The minimum direct gap, Young's modulus and lattice parameter a shown for these 8 crystals with the antifluorite structure come from r2SCAN+D3(BJ) calculations run in GPAW 26.7.0.

<table>
<tr><th>crystal</th><th>minimum direct gap (eV)</th><th>Young's modulus (GPa)</th><th>a (Å)</th></tr>
<tr><td>Li2Te</td><td>3.91</td><td>49.49</td><td>6.4629</td></tr>
<tr><td>Rb2Se</td><td>2.57</td><td>17.28</td><td>7.9848</td></tr>
<tr><td>Mg2Pb</td><td>0.86</td><td>79.68</td><td>6.7789</td></tr>
<tr><td>Li2S</td><td>5.03</td><td>85.05</td><td>5.6578</td></tr>
<tr><td>Mg2Sn</td><td>2.13</td><td>87.06</td><td>6.7150</td></tr>
<tr><td>Li2Se</td><td>4.17</td><td>69.50</td><td>5.9468</td></tr>
<tr><td>Rb2S</td><td>2.80</td><td>20.20</td><td>7.7113</td></tr>
<tr><td>Rb2Te</td><td>2.55</td><td>14.28</td><td>8.4818</td></tr>
</table>

As a rule, the lattice parameter a is smaller where the Young's modulus is higher, with some exceptions. Compared with Li2Te, Mg2Pb has the higher Young's modulus (79.68 GPa against 49.49 GPa) and still the larger lattice parameter a (6.7789 Å against 6.4629 Å).

Mg2Sn and Li2Se form a further exception: Mg2Sn has the higher Young's modulus (87.06 GPa against 69.50 GPa), yet its lattice parameter a is larger than that of Li2Se (6.7150 Å against 5.9468 Å). The Young's modulus ranges from 14.28 GPa for Rb2Te to 87.06 GPa for Mg2Sn. The series Li2S 85.05 GPa, Li2Se 69.50 GPa, Li2Te 49.49 GPa changes a single element down its group, and the Young's modulus decreases throughout. The 3 crystals that contain rubidium have a mean Young's modulus of 17.25 GPa. The others average 74.16 GPa.